Calculated minimum direct gaps of crystals that contain magnesium

For 7 crystals that contain magnesium, the minimum direct gaps were computed at the AM05 level with Elk 10.4.9. The results are collected in the table. All crystal structures had first been relaxed with PBE before the values were calculated. Mean atomic masses are obtained from the formulas alone and were not calculated.

```
crystal                   minimum direct gap (eV)  mean atomic mass (u)
MgPbSeS (R3m)                                2.14                  85.6
MgTe (zinc blende)                           2.33                  76.0
CaMgAsI (Pmm2)                               1.37                  66.6
Mg3ZnSe4 (P-43m)                             2.07                  56.8
CaMgAsBr (Pmm2)                              1.30                  54.8
MgZnO2 (P3m1)                                1.77                  30.4
KMgF3 (cubic perovskite)                     7.32                  24.1
```

Of all entries, the minimum direct gap is largest for KMgF3 (7.32 eV) and smallest for CaMgAsBr (1.30 eV). No clear relation between the minimum direct gap and the mean atomic mass is apparent in this table.